Calculated mean nearest-neighbour distance and surface energy for 15 films that contain tellurium follow. Method: PET-OMat-S, program: UPET.

```
crystal            crystal structure    film  mean nearest-neighbour distance (Å)  surface energy (J/m²)
CaTe(110)                  rock salt   6.7 Å                                 3.14                   0.65
Mg3TeSeS(11-20)                 P3m1   4.2 Å                                 2.49                   0.30
Cu2GeTeS2(100)                  Imm2   7.8 Å                                 2.31                   0.29
Ag2Te(001)                    P2_1/c  15.5 Å                                 2.82                   0.29
AlCuTe2(110)                   I-42d   4.2 Å                                 2.56                   0.28
MgZnCd2Te4(010)                   Cm   6.9 Å                                 2.73                   0.24
ZnCdTeSe(11-20)                  R3m   8.6 Å                                 2.55                   0.24
MgZn4Te5(11-20)                  R3m   8.7 Å                                 2.65                   0.23
MgCd3Te4(11-20)                  R3m   9.2 Å                                 2.80                   0.21
ZnTe(11-20)                 wurtzite   8.6 Å                                 2.62                   0.20
Ta4InTe4Se4(001)               F-43m  11.2 Å                                 2.63                   0.18
ZnCd4Te5(100)                   Imm2   4.6 Å                                 2.72                   0.16
GeSn2Te2Se(11-20)               P3m1   4.3 Å                                 2.80                   0.15
KInTe2(101)                   I4/mcm   5.7 Å                                 3.03                   0.10
CdPbTeSe(11-20)                  R3m   4.4 Å                                 2.72                   0.09
```

In this set, surface energy does not follow mean nearest-neighbour distance in any clear way. The highest surface energy in the table belongs to CaTe(110) (0.65 J/m²), the lowest to CdPbTeSe(11-20) (0.09 J/m²).